# Crystals of space group R-3m: mean nearest-neighbour distance, maximum zone-centre phonon frequency without LO shift, elastic constant C44 and shear modulus

We calculated the mean nearest-neighbour distance, maximum zone-centre phonon frequency without LO shift, elastic constant C44 and shear modulus of 16 crystals of space group R-3m. The method was SevenNet-0, and the program was SevenNet.

| crystal | mean nearest-neighbour distance (Å) | max. phonon at Γ, no LO shift (cm⁻¹) | C44 (GPa) | shear modulus (GPa) |
|---|---|---|---|---|
| Fe2NiPt | 2.550 | 312 | 31.5 | 39.2 |
| CuAsTe2 | 2.823 | 148 | 30.8 | 22.0 |
| ScAuO2 | 2.090 | 641 | 12.6 | 32.1 |
| Zr2Hf3N5 | 2.263 | 488 | 121.1 | 95.3 |
| ScZrC2 | 2.353 | 712 | 129.6 | 119.1 |
| BaPbI2F2 | 3.004 | 216 | 4.0 | 7.1 |
| HfAlC2 | 2.213 | 802 | 89.8 | 110.3 |
| CuBiTe2 | 2.928 | 121 | 19.4 | 13.1 |
| YAl4N5 | 2.105 | 740 | 116.9 | 80.8 |
| TaVCN | 2.140 | 535 | 78.8 | 59.1 |
| Sc3Zn2AlO8 | 2.004 | 629 | 64.4 | 68.1 |
| Zr5Hf2N7 | 2.281 | 498 | 123.2 | 98.7 |
| Mg2Ni3N | 2.274 | 423 | 41.1 | 56.6 |
| Zr3Nb2N5 | 2.256 | 536 | 125.3 | 84.3 |
| LaY4P5 | 2.859 | 299 | 53.0 | 41.5 |
| BaPbBr2F2 | 2.901 | 210 | 5.4 | 7.3 |

The shear modulus of ScZrC2 is the highest in this set, at 119.1 GPa. At the other end, BaPbI2F2 has a shear modulus of 7.1 GPa. The elastic constant C44 generally increases with the shear modulus. This holds for most, though not necessarily all, of the crystals. HfAlC2 and Zr3Nb2N5 run against this trend. HfAlC2 has the higher shear modulus (110.3 GPa against 84.3 GPa). Yet its elastic constant C44 is lower, at 89.8 GPa against 125.3 GPa.